Computed formation energy and maximum zone-centre phonon frequency without LO shift for a set of crystals that contain strontium

We calculate the formation energy and maximum zone-centre phonon frequency without LO shift of 10 crystals that contain strontium with vdW-DF-C09, using SIESTA, and collect the results in the table below.

| crystal | structure | formation energy (eV/atom) | max. phonon at Γ, no LO shift (cm⁻¹) |
|---|---|---|---|
| SrPbH4 | P4/nmm | −0.2539 | 1200.5 |
| Sr2PbO4 | I4/mmm | −2.2125 | 652.0 |
| Sr2SiO4 | I4/mmm | −3.1716 | 628.3 |
| SrGa2P2 | P6_3/mmc | −0.7222 | 315.3 |
| Sr3SiO | Pm-3m | −1.5998 | 306.8 |
| SrPbCl4 | P4/nmm | −2.0399 | 247.9 |
| SrHgCl3 | R3c | −1.8010 | 200.0 |
| SrGaSn | P6_3/mmc | −0.6729 | 196.6 |
| SrInSn | P6_3/mmc | −0.6228 | 163.8 |
| SrHgBr3 | R3c | −1.6528 | 139.5 |

The maximum zone-centre phonon frequency without LO shift ranges from 139.5 cm⁻¹ for SrHgBr3 up to 1200.5 cm⁻¹ for SrPbH4. This set of crystals shows no clear link between maximum zone-centre phonon frequency without LO shift and formation energy. Split the table into the 3 crystals that contain lead and the rest. The mean maximum zone-centre phonon frequency without LO shift is 700.1 cm⁻¹ in the first group and 278.6 cm⁻¹ in the second.